# Worked example: net spin moments per atom for crystals that contain lead

The net spin moments per atom of 8 crystals that contain lead are given below. These values come from calculations with WC in GPAW. Before these calculations, all structures had been relaxed with PBEsol. The mean atomic mass is not a calculated result. It follows directly from the chemical formula.

\begin{tabular}{lrrr}
\hline
crystal & structure & net moment per atom (μB) & mean atomic mass (u) \\
\hline
RuSnPb2O6 & C2/m & 0.200 & 73.02 \\
VMnPbAs & P3m1 & 0.746 & 97.00 \\
FePb & P6/mmm & 1.119 & 131.52 \\
CaMnPb & P4/nmm & 1.274 & 100.74 \\
SrFePbBiO6 & F-43m & 0.293 & 65.56 \\
VPb2SbO6 & Amm2 & 0.143 & 68.31 \\
Fe3Ge2Pb & P6/mmm & 0.580 & 86.67 \\
HgOs4Pb & P-6m2 & 0.048 & 194.78 \\
\hline
\end{tabular}

For CaMnPb the net spin moment per atom is 1.274 μB, the largest value in the table. For HgOs4Pb it is 0.048 μB, the smallest value. Does the mean atomic mass follow the net spin moment per atom? For these crystals, no clear pattern emerges.

Not every crystal in this list may be possible to make. Calculations of this kind do not answer that question. Some exist only on paper.